The values in this table were calculated, not taken from elsewhere: Young's modulus and elastic constant C33 for 9 crystals that contain silver, from PBEsol runs in the unnamed code. I took the mean atomic mass directly from the formula, as it did not come out of the calculations.

| crystal | structure | Young's modulus (GPa) | mean atomic mass (u) | C33 (GPa) |
|---|---|---|---|---|
| TaCo2Ag | P4/mmm | 281.7 | 101.7 | 316.8 |
| Ga2AgAuO4 | P-6m2 | 143.0 | 63.5 | 445.3 |
| TiGa2Ag | I-4m2 | 121.1 | 73.8 | 157.6 |
| AlCuAg | P3m1 | 105.8 | 66.1 | 221.1 |
| HfAgSn | P-62m | 92.2 | 135.0 | 133.6 |
| Ba2Ag2AsP | P-6m2 | 85.2 | 99.4 | 72.4 |
| AgPtBi2 | P-3m1 | 66.8 | 180.2 | 138.1 |
| SrZn2Ag | P4/mmm | 49.2 | 81.6 | 87.3 |
| AlNi2AgTe4 | I-42m | 32.2 | 95.3 | 72.9 |

Crystals with a higher elastic constant C33 mostly had a higher Young's modulus as well. One exception was SrZn2Ag: its elastic constant C33 was higher than that of Ba2Ag2AsP (87.3 GPa against 72.4 GPa), yet its Young's modulus was lower (49.2 GPa against 85.2 GPa). In terms of Young's modulus, TaCo2Ag was at the top with 281.7 GPa and AlNi2AgTe4 at the bottom with 32.2 GPa.